### Computed surface energy and band gap for a set of films with (11-20) faces

Using the unnamed code at the PBE level, we calculated the surface energy and band gap of 9 films with (11-20) faces. The results are tabulated below.

| crystal | crystal structure | film | surface energy (J/m²) | band gap (eV) |
|---|---|---|---|---|
| NbN(11-20) | NiAs type | 8.9 Å | 2.5 | 0.0 |
| Sb(11-20) | R-3m | 6.6 Å | 0.4 | 0.3 |
| Al2Ga3AsP4(11-20) | R3m | 7.9 Å | 0.7 | 1.3 |
| Li2ClF(11-20) | P3m1 | 10.7 Å | 0.0 | 5.6 |
| AlIn4Sb3As2(11-20) | R3m | 4.5 Å | 0.3 | 1.3 |
| Al2PN(11-20) | P3m1 | 10.5 Å | 0.2 | 1.0 |
| RbScO2(11-20) | P6_3/mmc | 8.2 Å | 0.6 | 1.9 |
| CoCuSi4(11-20) | R-3m | 7.8 Å | 1.1 | 0.0 |
| YAuGe(11-20) | P6_3mc | 6.7 Å | 1.2 | 0.0 |

The highest surface energy in the table belongs to NbN(11-20), at 2.5 J/m², and the lowest to Li2ClF(11-20), at 0.0 J/m². On the whole, the band gap tends to fall as the surface energy rises. Compare RbScO2(11-20) with Al2PN(11-20): the former has the higher surface energy, at 0.6 J/m² against 0.2 J/m², but its band gap of 1.9 eV is larger than the 1.0 eV of Al2PN(11-20).